For 13 crystals of space group Cc I calculated density, minimum optical phonon frequency, minimum direct gap and mean nearest-neighbour distance with PBE. The runs were done in the unnamed code, and the results are in the table.

```
crystal       density (g/cm³)  min. optical phonon at Γ (cm⁻¹)  minimum direct gap (eV)  mean nearest-neighbour distance (Å)
Si2PbN4                   6.3                             74.6                      1.0                               1.7906
BaSrIn2O5                 5.9                             74.7                      1.0                               2.2121
ZrTiN2O                   5.2                            146.8                      1.8                               1.9658
GaCuSeS                   4.9                             70.4                      0.3                               2.3431
GaCuSiO4                  4.5                             83.7                      1.1                               1.7087
BaPI                      4.4                             33.4                      0.3                               2.8744
Cs3La3Si2Br4              3.9                             21.9                      0.7                               3.1499
In2S3                     3.9                             35.5                      1.0                               2.4632
Cs3La3Si2Cl4              3.6                             23.4                      0.8                               3.0718
Ga2S3                     3.4                             69.7                      1.7                               2.2712
SbPO5                     3.2                             47.5                      1.6                               1.6703
AsPO5                     2.9                             56.4                      2.9                               1.5884
Al2S3                     2.2                             78.0                      2.8                               2.2379
```

For Al2S3 2.8 eV, Ga2S3 1.7 eV, In2S3 1.0 eV, where one element moves down its group, each step gives a smaller value of minimum direct gap. Sorting by minimum direct gap roughly reverses the order by mean nearest-neighbour distance, with a larger minimum direct gap usually meaning a smaller mean nearest-neighbour distance. Ga2S3 and Si2PbN4 do not fit the tendency. The minimum direct gap of Ga2S3 is larger (1.7 eV against 1.0 eV), while its mean nearest-neighbour distance is larger (2.2712 Å against 1.7906 Å).